Calculated values of densities for crystals that contain silicon

The table lists the densities of 8 crystals that contain silicon, calculated with MACE-MPA-0+D3(BJ) in MACE. Mean atomic masses are obtained from the formula and are not results of the calculations.

<table>
<tr><th>crystal</th><th>density (g/cm³)</th><th>mean atomic mass (u)</th></tr>
<tr><td>SiGeN2 (R3m)</td><td>4.106</td><td>32</td></tr>
<tr><td>SnSiO4 (F-43m)</td><td>2.561</td><td>35</td></tr>
<tr><td>Zr5SiN8 (R-3m)</td><td>5.616</td><td>43</td></tr>
<tr><td>Si3Bi2O9 (P6_3/m)</td><td>5.533</td><td>46</td></tr>
<tr><td>ZnAg2SiO4 (Pc)</td><td>5.868</td><td>47</td></tr>
<tr><td>Hf3Si3N8 (P-6)</td><td>6.608</td><td>52</td></tr>
<tr><td>SiSn (Imm2)</td><td>4.599</td><td>73</td></tr>
<tr><td>Ti2Pt2SiGe (R3m)</td><td>9.535</td><td>98</td></tr>
</table>

The highest density in the set belongs to Ti2Pt2SiGe, at 9.535 g/cm³, while SnSiO4 has the lowest density, at 2.561 g/cm³. Where the density is higher, the mean atomic mass is usually higher too. The trend does not hold for Zr5SiN8 and SiSn. Although the density of Zr5SiN8 is higher (5.616 g/cm³ compared with 4.599 g/cm³), its mean atomic mass is lower, at 43 u against 73 u. More room per atom makes SiSn the less dense of the two. With 26.5 Å³ per atom against 12.6 Å³ for Zr5SiN8, it is less dense despite its heavier atoms.